# Table of lattice parameter a and formation energy for crystals of space group Pm-3

I calculated the lattice parameter a and formation energy of 6 crystals of space group Pm-3 with OFR2, using VASP 6.6.1, and collect the results in the table below. The mean atomic mass is given for reference and comes from the chemical formula, not from any calculation.

<table>
<tr><th>crystal</th><th>a (Å)</th><th>formation energy (eV/atom)</th><th>mean atomic mass (u)</th></tr>
<tr><td>IrW7</td><td>5.01</td><td>0.03</td><td>185</td></tr>
<tr><td>IrMo7</td><td>4.98</td><td>-0.02</td><td>108</td></tr>
<tr><td>Ti7Ir</td><td>5.05</td><td>-0.19</td><td>66</td></tr>
<tr><td>Nb6AlSn</td><td>5.21</td><td>-0.20</td><td>88</td></tr>
<tr><td>Ta7Ir</td><td>5.19</td><td>-0.23</td><td>182</td></tr>
<tr><td>Nb6AlSb</td><td>5.21</td><td>-0.26</td><td>88</td></tr>
</table>

I observe a general tendency for the lattice parameter a to be smaller in crystals whose formation energy is higher, with some exceptions. This does not hold for IrW7 and IrMo7. Although IrW7 has the higher formation energy (0.03 eV/atom against -0.02 eV/atom), its lattice parameter a (5.01 Å) is larger than that of IrMo7 (4.98 Å).